For 13 sheets that contain tungsten, the table gives the energy above the bulk and mean nearest-neighbour distance as calculated with PET-OMAD-S+D3(BJ) in UPET.

<table>
<tr><th>crystal</th><th>form</th><th>energy above the bulk (J/m²)</th><th>mean nearest-neighbour distance (Å)</th></tr>
<tr><td>WO2</td><td>2 layers</td><td>0.65</td><td>2.0301</td></tr>
<tr><td>W3SeS5</td><td>2 layers</td><td>0.94</td><td>2.4019</td></tr>
<tr><td>WMoTe2S2</td><td>3 layers</td><td>1.17</td><td>2.4947</td></tr>
<tr><td>WMoS4</td><td>2 layers</td><td>0.94</td><td>2.3833</td></tr>
<tr><td>WS2</td><td>3 layers</td><td>0.96</td><td>2.3897</td></tr>
<tr><td>WTeS</td><td>single layer</td><td>0.93</td><td>2.5070</td></tr>
<tr><td>WSe2</td><td>single layer</td><td>0.92</td><td>2.5150</td></tr>
<tr><td>WMoSe4</td><td>2 layers</td><td>0.92</td><td>2.5063</td></tr>
<tr><td>W2Se3S</td><td>2 layers</td><td>0.95</td><td>2.4512</td></tr>
<tr><td>WMoTeSe3</td><td>single layer</td><td>0.91</td><td>2.5423</td></tr>
<tr><td>WPBr</td><td>5 layers</td><td>1.06</td><td>2.4737</td></tr>
<tr><td>W2Mo2SeS7</td><td>2 layers</td><td>0.92</td><td>2.3933</td></tr>
<tr><td>WMoO4</td><td>single layer</td><td>0.55</td><td>2.0162</td></tr>
</table>

Of all crystals listed, WMoTeSe3 shows the largest mean nearest-neighbour distance, at 2.5423 Å, while WMoO4 shows the smallest, at 2.0162 Å. Knowing the mean nearest-neighbour distance of a crystal here says little about its energy above the bulk. Close agreement in mean nearest-neighbour distance, 2.4947 Å for WMoTe2S2 and 2.5150 Å for WSe2, comes with a clear difference in energy above the bulk, 1.17 J/m² and 0.92 J/m².